In this table you will find 15 crystals of space group Pm. I computed their maximum atomic spin moment, formation energy and volume per atom with PBE+U, running VASP.

```
crystal      max. spin moment of an atom (μB)  formation energy (eV/atom)  volume per atom (Å³)
Eu2Mn3Cu9P7                              6.68                       −0.40                  14.6
Mn3SnAs4O16                              4.59                       −1.81                  13.9
V7FeAg4O16                               4.27                       −1.90                  11.1
Li2V3CoO10                               2.94                       −2.15                  12.8
Al3Co5O9F                                2.74                       −2.18                  11.9
Li2V3FeO10                               4.16                       −2.19                  13.1
Co3SnP4O16                               3.12                       −2.20                  12.0
Ca5Fe4NO13                               4.22                       −2.25                  12.5
Fe3CoP4O16                               4.33                       −2.27                  11.9
Ca4VBi5O13                               1.89                       −2.31                  16.0
Sr5Mn4CO13                               3.87                       −2.60                  13.3
Li2V3O4F4                                1.90                       −2.83                  11.5
Ta3NbV4O20                               0.00                       −2.85                  17.1
Li5Ti6FeO16                              4.24                       −3.05                  10.7
Gd3SOF5                                  6.84                       −4.01                  15.0
```

At one end of the range in volume per atom stands Ta3NbV4O20 with 17.1 Å³, at the other Li5Ti6FeO16 with 10.7 Å³. If there is a connection between volume per atom and maximum atomic spin moment in these crystals, the table does not show it clearly. Of the crystals in the table, 5 contain iron. Their mean volume per atom is 11.9 Å³, against 13.8 Å³ for the remaining ones.